Calculated mean nearest-neighbour distance, formation energy and density for crystals of space group P-4m2 that contain silicon

We calculated the mean nearest-neighbour distance, formation energy and density of 14 crystals of space group P-4m2 that contain silicon with PET-OMat-S. The runs were done in UPET 0.3.1. The table below collects the results. Unlike the other columns, the mean atomic mass comes from the formula.

| crystal | mean atomic mass (u) | mean nearest-neighbour distance (Å) | formation energy (eV/atom) | density (g/cm³) |
|---|---|---|---|---|
| La4MnFe3Si4 | 74.2 | 2.5810 | -0.56 | 6.0 |
| Si3C | 24.1 | 2.0697 | 0.23 | 2.7 |
| Ti2Pt2SiGe | 97.8 | 2.5640 | -0.91 | 9.3 |
| Ce2FeRuSi2 | 82.2 | 2.5918 | -0.66 | 7.1 |
| HfSiC2 | 57.6 | 2.0032 | -0.02 | 7.2 |
| Mn4GaCo2Si | 54.4 | 2.4489 | -0.28 | 7.9 |
| SiSnC2 | 42.7 | 1.9962 | 0.35 | 5.4 |
| Ca3LaSi8 | 40.3 | 2.5653 | -0.44 | 3.2 |
| SnGeSiC | 57.9 | 2.2206 | 0.49 | 5.2 |
| ZrHfSiGeS2 | 72.4 | 2.6364 | -1.14 | 7.0 |
| TiSiC2 | 25.0 | 1.9526 | -0.04 | 3.5 |
| VSiC2 | 25.8 | 1.9177 | 0.13 | 3.8 |
| WSiC2 | 59.0 | 1.9432 | 0.40 | 8.3 |
| SiGe3 | 61.5 | 2.4478 | 0.02 | 4.5 |

The formation energy reaches its maximum of 0.49 eV/atom for SnGeSiC. Its minimum, -1.14 eV/atom, belongs to ZrHfSiGeS2. We observe an inverse trend between the mean nearest-neighbour distance and the formation energy. Exceptions may occur. An exception appears for SnGeSiC and TiSiC2. Their mean nearest-neighbour distances are 2.2206 Å and 1.9526 Å, so the mean nearest-neighbour distance of SnGeSiC is larger. Their formation energies are 0.49 eV/atom and -0.04 eV/atom, so the formation energy of SnGeSiC is higher. Averaged over the 7 crystals that contain carbon, the formation energy is 0.22 eV/atom. The other crystals give a mean of -0.57 eV/atom.